VASP was used with PBEsol for all entries. The table holds formation energy and volume per atom. It covers 10 crystals that contain zinc.

```
crystal               formation energy (eV/atom)  volume per atom (Å³)
MgV2ZnF10 (C2)                             -2.83                12.301
Ti2Zn5Rh (I4/mmm)                          -0.26                14.189
Zn13Cr (C2/m)                               0.02                14.197
ZnAu (R-3m)                                -0.14                15.604
Zr6ZnPd (Pm-3)                             -0.23                19.855
ZnCd5BiAsP2 (Amm2)                          0.08                24.616
ZnCu2GeTe4 (I-4)                           -0.14                26.622
ZnSn4Te5 (I4/mmm)                          -0.23                29.475
ZnSnPb6Te5Se3 (Amm2)                       -0.37                29.981
ZnHg7Te5Se3 (R3m)                          -0.18                31.635
```

The top value of the volume per atom belongs to ZnHg7Te5Se3: 31.635 Å³. The bottom value belongs to MgV2ZnF10: 12.301 Å³. The volume per atom and the formation energy show no clear relation in this table. Split the table into two groups. The 4 crystals that contain tellurium have a mean volume per atom of 29.428 Å³. The rest average 16.794 Å³.